For 11 crystals that contain silver, the table gives the Poisson's ratio and Young's modulus, as calculated with PET-OMAD-S in UPET. Mean atomic mass: taken from the formula, not from the calculations.

```
crystal           mean atomic mass (u)  Poisson's ratio  Young's modulus (GPa)
Zn7Ag (P-6m2)                       71            0.334                 103.13
Nb3Ag (Fm-3m)                       97            0.401                  99.24
Y3Zn2Ag (P-3m1)                     84            0.311                  72.13
AgTe2Se (I4/mmm)                   111            0.345                  57.88
Li2InAg (F-43m)                     59            0.330                  49.94
CdAg (CsCl type)                   110            0.415                  46.03
In2CuAgSe4 (I-4)                    90            0.372                  42.90
Al2Ag2Se3S (C2)                     67            0.327                  41.57
Y3In2Ag (P-3m1)                    101            0.396                  37.94
Na3AgBr4 (Pm-3m)                    62            0.312                  33.60
LiAgS (Pnma)                        49            0.275                  30.30
```

The Poisson's ratio tends to be higher where the mean atomic mass is higher. This does not hold for Y3Zn2Ag and Li2InAg. The mean atomic mass of Y3Zn2Ag, 84 u, exceeds the 59 u of Li2InAg, but the Poisson's ratio of Y3Zn2Ag is lower: 0.311 against 0.330. The highest Poisson's ratio belongs to CdAg, at 0.415. The lowest belongs to LiAgS, at 0.275.